Crystals with the zinc-blende structure: minimum direct gaps

We calculated the minimum direct gaps of 7 crystals with the zinc-blende structure with PBE+SOC, using Elk. The results are shown in the table below. These calculations did not relax the structures themselves. The structures had already been relaxed with PBEsol. Unlike the other columns, the mean atomic mass needs no calculation of this kind. We can work it out from the formula alone.

```
crystal	minimum direct gap (eV)	mean atomic mass (u)
CdSe	0.5	96
InP	0.6	73
ZnSe	1.2	72
AlSb	1.3	74
ZnS	2.2	49
BeTe	3.3	68
BeSe	4.3	44
```

As a rule, crystals with a higher mean atomic mass have a smaller minimum direct gap, though the rule does not hold in every case. We can see an exception when we compare AlSb with InP. AlSb has the higher mean atomic mass (74 u against 73 u), and yet its minimum direct gap of 1.3 eV is larger than the 0.6 eV of InP. Of all the crystals in the table, BeSe has the largest minimum direct gap, at 4.3 eV, and CdSe has the smallest minimum direct gap, at 0.5 eV.